### Results for transverse speed of sound, Young's modulus and volume per atom of crystals that contain selenium

Below, 13 crystals that contain selenium are listed together with their transverse speed of sound, Young's modulus and volume per atom, which were obtained from revPBE+D3(BJ) calculations in CP2K 2026.2.

```
crystal     structure  transverse speed of sound (km/s)  Young's modulus (GPa)  volume per atom (Å³)
Zn2SeS          P-4m2                              2.45                     77                 20.73
Cd2SeS          P-4m2                              1.58                     36                 26.61
Cd2HgSe2S       I-4m2                              1.40                     34                 27.48
Zn2Hg2SeS3       P3m1                              1.67                     49                 22.98
Cd2HgTe2Se      I-4m2                              1.33                     32                 32.37
Cd2TeSe         P-4m2                              1.46                     34                 31.18
Cd4Te3Se        P-43m                              1.41                     32                 32.64
Cd5TeSe4        I-4m2                              1.45                     33                 29.60
Cd3Hg2SeS4        R3m                              1.43                     35                 25.96
Cd4TeSe3        P-43m                              1.37                     30                 29.75
AgTeSe2        I4/mmm                              2.02                     78                 22.54
AgSe3           Im-3m                              1.92                     70                 20.30
Zn2Cd3SeS4        R3m                              1.90                     48                 23.17
```

A tendency is seen for the Young's modulus to rise with the transverse speed of sound: a higher transverse speed of sound mostly goes with a higher Young's modulus. An exception is found in Cd2TeSe and Cd3Hg2SeS4: the transverse speed of sound of Cd2TeSe is higher (1.46 km/s against 1.43 km/s), yet its Young's modulus is lower (34 GPa against 35 GPa). The lowest Young's modulus was calculated for Cd4TeSe3 and the highest for AgTeSe2, with values of 30 GPa and 78 GPa respectively.